Computed band gap and effective electron mass for crystals that contain oxygen

Below are band gap and effective electron mass of 6 crystals that contain oxygen. The values come from HSE06 calculations run in the unnamed code. The crystal structures used here had been relaxed with PBEsol. The mass column is derived from the formula alone.

```
crystal       structure  band gap (eV)  electron mass (mₑ)  mean atomic mass (u)
LaCu2BiSe2O2       P4mm           1.17                 0.2                    83
ZrSnPb2O6          Pmm2           3.85                 0.3                    72
Sr2ZrSnO6          Pmm2           5.42                 0.4                    48
Ba2ZrSnO6        P4/mmm           5.10                 0.4                    58
Ca2ZrSnO6          Pmm2           4.89                 0.4                    39
NiO                R-3m           4.65                 1.0                    37
```

Effective electron mass is largest for NiO, at 1.0 mₑ, and smallest for LaCu2BiSe2O2, at 0.2 mₑ. The table shows effective electron mass falling as mean atomic mass rises. Crystals with a higher mean atomic mass mostly have a smaller effective electron mass.